The work function, density of states near the Fermi level and surface energy of 12 films with (11-20) faces that contain lead were calculated with PBEsol, using Quantum ESPRESSO, and are given in the table.

```
crystal            crystal structure    film  work function (eV)  DOS within 0.2 eV of the Fermi level (states/eV per atom)  surface energy (J/m²)
GePb2C(11-20)                    R3m   6.1 Å               3.350                                                       0.33                 -0.141
GeSnPbC(11-20)                  P3m1   6.1 Å               4.036                                                       0.52                  0.055
SnPb(11-20)                     R-3m   6.8 Å               3.891                                                       0.42                  0.342
CdPb(11-20)                     R-3m   6.8 Å               3.788                                                       0.45                  0.386
GePb(11-20)                     P3m1   7.8 Å               4.070                                                       0.43                  0.411
MgPb2(11-20)                   P-6m2   6.9 Å               3.572                                                       0.42                  0.447
CdNiHg2Pb2(11-20)               R-3m   4.6 Å               4.106                                                       0.53                  0.562
ZnPbPN(11-20)                   P3m1   7.5 Å               5.034                                                       0.17                  0.583
SiGe2Pb(11-20)                  P3m1   4.1 Å               4.497                                                       0.64                  0.632
SiGePbC(11-20)                   R3m   5.7 Å               4.612                                                       0.55                  1.077
Sc4CdPb(11-20)                 P-6m2  10.0 Å               3.760                                                       1.43                  1.159
Ti4HgPbC2(11-20)               P-6m2   7.8 Å               3.683                                                       0.78                  2.131
```

The highest density of states near the Fermi level belongs to Sc4CdPb(11-20) (1.43 states/eV per atom), the lowest density of states near the Fermi level to ZnPbPN(11-20) (0.17 states/eV per atom). A higher surface energy generally goes with a higher density of states near the Fermi level here, though not in every case. Compare ZnPbPN(11-20) and GeSnPbC(11-20). ZnPbPN(11-20) has a higher surface energy (0.583 J/m² vs 0.055 J/m²), but its density of states near the Fermi level is lower: 0.17 states/eV per atom vs 0.52 states/eV per atom. Density of states near the Fermi level averages 0.80 states/eV per atom over the 3 crystals that contain cadmium and 0.47 states/eV per atom over the remaining ones.